Crystals that contain sulfur: calculated effective hole mass, effective electron mass and band gap

For this exercise we took 9 crystals that contain sulfur and calculated their effective hole mass, effective electron mass and band gap with vdW-DF-cx, using SIESTA. The results are in the table. As a first step, done beforehand, the crystal structures had been relaxed with PBE+D3(BJ). Unlike the other columns, the mean atomic mass needed no calculation. We worked it out from the formula.

```json
[
  {"crystal": "W3MoSe5S3 (P3m1)", "hole mass (mₑ)": 1.02, "electron mass (mₑ)": 0.61, "mean atomic mass (u)": 94.9, "band gap (eV)": 0.6},
  {"crystal": "AlInS3 (Cm)", "hole mass (mₑ)": 0.74, "electron mass (mₑ)": 0.40, "mean atomic mass (u)": 47.6, "band gap (eV)": 1.0},
  {"crystal": "ZrHfSnS6 (P3m1)", "hole mass (mₑ)": 0.68, "electron mass (mₑ)": 0.52, "mean atomic mass (u)": 64.5, "band gap (eV)": 0.7},
  {"crystal": "Ti2Sn3S10 (C2/m)", "hole mass (mₑ)": 0.57, "electron mass (mₑ)": 0.87, "mean atomic mass (u)": 51.5, "band gap (eV)": 0.4},
  {"crystal": "Sn5Se3S7 (Cm)", "hole mass (mₑ)": 0.54, "electron mass (mₑ)": 0.32, "mean atomic mass (u)": 70.3, "band gap (eV)": 0.7},
  {"crystal": "GaInS2 (P-6m2)", "hole mass (mₑ)": 0.35, "electron mass (mₑ)": 0.16, "mean atomic mass (u)": 62.2, "band gap (eV)": 1.0},
  {"crystal": "Al8Te3Se3S2 (P3m1)", "hole mass (mₑ)": 0.33, "electron mass (mₑ)": 0.54, "mean atomic mass (u)": 56.2, "band gap (eV)": 0.7},
  {"crystal": "Ga3SeS2 (C2/m)", "hole mass (mₑ)": 0.32, "electron mass (mₑ)": 0.16, "mean atomic mass (u)": 58.7, "band gap (eV)": 1.3},
  {"crystal": "In2SeS (Cm)", "hole mass (mₑ)": 0.18, "electron mass (mₑ)": 0.10, "mean atomic mass (u)": 85.2, "band gap (eV)": 0.5}
]
```

The largest effective hole mass in the table belonged to W3MoSe5S3, with 1.02 mₑ, and the smallest to In2SeS, with 0.18 mₑ. Next we compared the effective electron mass with the effective hole mass. Crystals with a larger effective electron mass mostly had a larger effective hole mass as well, though not in every case. The trend breaks for Ti2Sn3S10 and AlInS3. Although the effective electron mass of Ti2Sn3S10 is larger (0.87 mₑ, compared with 0.40 mₑ for AlInS3), the effective hole mass of Ti2Sn3S10 is smaller (0.57 mₑ, compared with 0.74 mₑ). A second case that broke the pattern involved Al8Te3Se3S2 and Sn5Se3S7. For Al8Te3Se3S2 we obtained an effective electron mass of 0.54 mₑ and an effective hole mass of 0.33 mₑ, and for Sn5Se3S7 an effective electron mass of 0.32 mₑ and an effective hole mass of 0.54 mₑ. So Al8Te3Se3S2 had the larger effective electron mass, but its effective hole mass was smaller. We should add that not every crystal in this list is known to be makeable. Calculations like ours do not show this, and some of the crystals exist only on paper.